Table of outward shift of the neighbours and maximum shift of a host atom for germanium vacancies in crystals that contain germanium

The values below are calculated, not measured. They give the outward shift of the neighbours and maximum shift of a host atom of 14 germanium vacancies in crystals that contain germanium, from MACE-MPA-0 runs in MACE.

| crystal | crystal structure | defect | mean outward shift of neighbours (Å) | max. shift of a host atom (Å) |
|---|---|---|---|---|
| Si3Ge3Sn | Imm2 | Ge vacancy (site 3 of 6), cell of 27 atoms | -0.22 | 0.79 |
| SiGe4 | C2/m | Ge vacancy (site 1 of 4), cell of 29 atoms | -0.34 | 0.36 |
| WSiGe | Cmmm | Ge vacancy, cell of 35 atoms | -0.05 | 0.21 |
| IrGeP | Pmn2_1 | Ge vacancy, cell of 23 atoms | 0.02 | 0.12 |
| Si5Ge5Sn2 | Pm | Ge vacancy (site 3 of 5), cell of 23 atoms | -0.25 | 0.31 |
| Ti5Ge3 | P6_3/mcm | Ge vacancy, cell of 31 atoms | -0.03 | 0.10 |
| Si7Ge | P-43m | Ge vacancy, cell of 31 atoms | -0.31 | 0.31 |
| Ge5Sn | P3m1 | Ge vacancy (site 5 of 5), cell of 23 atoms | -0.40 | 0.43 |
| Ti4Si3Ge | Fmmm | Ge vacancy, cell of 31 atoms | -0.04 | 0.12 |
| HfZn2Ge | P4/mmm | Ge vacancy, cell of 31 atoms | -0.04 | 0.09 |
| Si3Ge3N8 | P-6 | Ge vacancy, cell of 27 atoms | 0.00 | 0.13 |
| Ti3Co3SiGe2 | P-6 | Ge vacancy (next to 3 Co and 6 Ti), cell of 26 atoms | -0.13 | 0.28 |
| Si3Ge | R-3m | Ge vacancy, cell of 31 atoms | -0.25 | 0.26 |
| Ge7C | P3m1 | Ge vacancy (site 5 of 7), cell of 31 atoms | -0.38 | 0.39 |

The maximum shift of a host atom is largest for the Ge vacancy in Si3Ge3Sn (0.79 Å) and smallest for the Ge vacancy in HfZn2Ge (0.09 Å). The maximum shift of a host atom and the outward shift of the neighbours tend to move in opposite ways. A larger maximum shift of a host atom usually comes with a smaller outward shift of the neighbours.

Among the departures from this tendency is the Ge vacancy in Si3Ge3Sn. Its maximum shift of a host atom of 0.79 Å exceeds the 0.36 Å of the Ge vacancy in SiGe4, whereas its outward shift of the neighbours (-0.22 Å) is larger than the -0.34 Å found for the Ge vacancy in SiGe4. Compare the Ge vacancy in IrGeP with the Ge vacancy in HfZn2Ge as well. Their maximum shifts of a host atom are 0.12 Å and 0.09 Å, so the maximum shift of a host atom of the Ge vacancy in IrGeP is larger. Their outward shifts of the neighbours are 0.02 Å and -0.04 Å. The outward shift of the neighbours of the Ge vacancy in IrGeP is thus larger, which again goes against the trend. Group the crystals that contain tin. There are 3 of them, with a mean maximum shift of a host atom of 0.51 Å. The others average 0.22 Å.